**Crystals of space group I4/mmm: mean nearest-neighbour distance and maximum zone-centre phonon frequency without LO shift**

Here are 18 crystals of space group I4/mmm, each with its mean nearest-neighbour distance and maximum zone-centre phonon frequency without LO shift. The numbers come from calculations with MACE-MPA-0, run in MACE.

| crystal | mean nearest-neighbour distance (Å) | max. phonon at Γ, no LO shift (cm⁻¹) |
|---|---|---|
| MgSc2O4 | 1.893 | 861.26 |
| Zr2Pb3O7 | 2.220 | 695.13 |
| Hf2WC3 | 2.240 | 677.89 |
| SiPb2O4 | 2.043 | 654.55 |
| Ti2NbN3 | 2.087 | 540.73 |
| YAlIn2N4 | 2.170 | 509.45 |
| Sc3InN4 | 2.245 | 502.34 |
| Ce2CuO4 | 2.198 | 491.18 |
| Y3InN4 | 2.413 | 450.73 |
| TaMn4Al8 | 2.546 | 352.93 |
| Hf2MoSi6 | 2.619 | 341.20 |
| Ti3Ru2 | 2.648 | 306.32 |
| AlCu5Hg2 | 2.603 | 276.16 |
| Fe2CoNi2 | 2.442 | 259.23 |
| Al2Cu | 2.628 | 231.27 |
| CuIr2 | 2.671 | 207.21 |
| Pd2Pt | 2.794 | 189.38 |
| HfCo2Pt2 | 2.573 | 182.34 |

Look down the table, and a pattern appears. A higher maximum zone-centre phonon frequency without LO shift generally goes with a smaller mean nearest-neighbour distance. Ti3Ru2 and HfCo2Pt2 break the pattern. The maximum zone-centre phonon frequency without LO shift of Ti3Ru2, 306.32 cm⁻¹, is higher than the 182.34 cm⁻¹ of HfCo2Pt2. Even so, its mean nearest-neighbour distance is larger: 2.648 Å against 2.573 Å. Of all the crystals here, MgSc2O4 has the highest maximum zone-centre phonon frequency without LO shift, at 861.26 cm⁻¹. HfCo2Pt2 has the lowest, at 182.34 cm⁻¹.